# Table of maximum gap near the Fermi level, change in volume per atom and distance to the site's neighbours for point defects in crystals that contain oxygen

Using VASP with PBEsol, I obtained the maximum gap near the Fermi level, change in volume per atom and distance to the site's neighbours of 8 point defects in crystals that contain oxygen, listed in the table below.

```
crystal,crystal structure,defect,max. gap near the Fermi level (eV),change in volume (%),mean distance to neighbours (Å)
Cu2O,Pn-3m,25% N,0.800,-0.9,1.80
Zr3HfO8,I-42m,"Nb-doped, cell of 24 atoms",3.331,-0.6,2.01
GaInO3,R-3,25% Si,1.444,-0.4,1.85
HfO2,P4_2/nmc,"6.25% N, −2% biaxial strain in the (001) plane",3.510,0.7,2.07
WO3,Cmcm,12.5% Nb,1.302,0.8,1.97
SnSiO4,Cmmm,"Al-doped, +1.5% biaxial strain in the (001) plane, cell of 24 atoms",2.097,1.3,1.94
ZrTiO4,Cm,16.7% V,1.811,1.3,1.90
LiNbO3,R3c,12.5% K,2.149,4.0,2.51
```

Crystals with a larger maximum gap near the Fermi level tend to have a larger distance to the site's neighbours as well, although the trend is not without exceptions. For ZrTiO4 with 16.7% V and WO3 with 12.5% Nb, the trend is reversed: ZrTiO4 with 16.7% V has the larger maximum gap near the Fermi level of the two (1.811 eV and 1.302 eV), but the distance to the site's neighbours of ZrTiO4 with 16.7% V (1.90 Å) is smaller than that of WO3 with 12.5% Nb (1.97 Å). Of the crystals in the table, HfO2 with 6.25% N has the largest maximum gap near the Fermi level (3.510 eV) and Cu2O with 25% N the smallest (0.800 eV).